The data set covers 8 crystals of space group P4/mmm. Their elastic constant C44, elastic constant C11 and formation energy are computed values, from r2SCAN+rVV10 calculations run in the unnamed code.

| crystal | C44 (GPa) | C11 (GPa) | formation energy (eV/atom) |
|---|---|---|---|
| Sr2ZrTiO6 | 97 | 325 | −3.55 |
| Ca2ZrTiO6 | 82 | 316 | −3.43 |
| MgHfAl2O6 | 113 | 442 | −2.97 |
| HfAl2PbO6 | 151 | 380 | −2.81 |
| Mg2ZrTiO6 | 58 | 293 | −2.75 |
| HfAl2SnO6 | 145 | 383 | −2.73 |
| ZrTiPb2O6 | 85 | 313 | −2.64 |
| BaMg4Si3 | 52 | 120 | −0.35 |

Across the set, elastic constant C11 ranges from 120 GPa for BaMg4Si3 to 442 GPa for MgHfAl2O6. As a rule, though not without exception, a higher elastic constant C44 is accompanied by a higher elastic constant C11 in this set. One counter-example is HfAl2PbO6, whose elastic constant C44 of 151 GPa is higher than the 113 GPa of MgHfAl2O6. Even so, its elastic constant C11 is lower, at 380 GPa compared with 442 GPa. For Mg2ZrTiO6 293 GPa, Ca2ZrTiO6 316 GPa, Sr2ZrTiO6 325 GPa, the elastic constant C11 increases without interruption as the changing element moves down its group. Splitting the table, the 3 crystals that contain aluminium average 402 GPa in elastic constant C11, and the remainder 273 GPa.